Density and shortest interatomic distance of crystals that contain antimony

The following table gives calculated density and shortest interatomic distance for 9 crystals that contain antimony. The calculations used PBE and were carried out in the unnamed plane-wave code.

| crystal | structure | density (g/cm³) | shortest distance (Å) |
|---|---|---|---|
| InSb | P3_121 | 6.0 | 2.90 |
| GaSb | zinc blende | 5.3 | 2.69 |
| AlSb | zinc blende | 4.1 | 2.70 |
| InSb | zinc blende | 5.4 | 2.87 |
| RhSb | zinc blende | 7.2 | 2.56 |
| BiSb | wurtzite | 6.4 | 2.99 |
| Mg3Sb2 | P-3m1 | 4.0 | 2.85 |
| SbP | rock salt | 5.7 | 2.82 |
| YSb | zinc blende | 4.2 | 3.01 |

Of the crystals listed, YSb has the largest shortest interatomic distance (3.01 Å) and RhSb has the smallest shortest interatomic distance (2.56 Å). No clear trend links shortest interatomic distance to density in this set of crystals. Take AlSb 2.70 Å, GaSb 2.69 Å, InSb (zinc blende) 2.87 Å. One element steps down its group each time, but the shortest interatomic distance shows no steady trend.